## Crystals that contain boron and their elastic constant C11, mean nearest-neighbour distance and shear modulus

For 10 crystals that contain boron, the table gives the elastic constant C11, mean nearest-neighbour distance and shear modulus. These values come from calculations with PBE, carried out in GPAW.

```json
[
  {"crystal": "AlInBAs3 (P3m1)", "C11 (GPa)": 104, "mean nearest-neighbour distance (Å)": 2.33, "shear modulus (GPa)": 35.25},
  {"crystal": "Sc3SnB (Pm-3m)", "C11 (GPa)": 196, "mean nearest-neighbour distance (Å)": 2.52, "shear modulus (GPa)": 69.75},
  {"crystal": "ZrTaB2 (R-3m)", "C11 (GPa)": 353, "mean nearest-neighbour distance (Å)": 2.34, "shear modulus (GPa)": 121.91},
  {"crystal": "CaB6 (Pm-3m)", "C11 (GPa)": 430, "mean nearest-neighbour distance (Å)": 1.87, "shear modulus (GPa)": 84.83},
  {"crystal": "TiB2 (P6/mmm)", "C11 (GPa)": 654, "mean nearest-neighbour distance (Å)": 1.96, "shear modulus (GPa)": 258.26},
  {"crystal": "InBSbP (P3m1)", "C11 (GPa)": 136, "mean nearest-neighbour distance (Å)": 2.22, "shear modulus (GPa)": 45.91},
  {"crystal": "SrB6 (Pm-3m)", "C11 (GPa)": 414, "mean nearest-neighbour distance (Å)": 1.90, "shear modulus (GPa)": 110.70},
  {"crystal": "LaB6 (Pm-3m)", "C11 (GPa)": 475, "mean nearest-neighbour distance (Å)": 1.86, "shear modulus (GPa)": 132.20},
  {"crystal": "BN (zinc blende)", "C11 (GPa)": 782, "mean nearest-neighbour distance (Å)": 1.57, "shear modulus (GPa)": 382.48},
  {"crystal": "In2BP3 (I-4m2)", "C11 (GPa)": 133, "mean nearest-neighbour distance (Å)": 2.33, "shear modulus (GPa)": 40.05}
]
```

There is an inverse tendency here: a higher elastic constant C11 usually comes with a smaller mean nearest-neighbour distance. Sc3SnB does not fit this tendency: its elastic constant C11 is higher than that of AlInBAs3 (196 GPa against 104 GPa), yet its mean nearest-neighbour distance is larger (2.52 Å against 2.33 Å). Another case runs against the tendency. ZrTaB2 has a higher elastic constant C11 than InBSbP, 353 GPa compared with 136 GPa, but its mean nearest-neighbour distance of 2.34 Å is larger than the 2.22 Å found for InBSbP. No crystal in the table exceeds Sc3SnB in mean nearest-neighbour distance, which reaches 2.52 Å there, and none falls below BN, at 1.57 Å.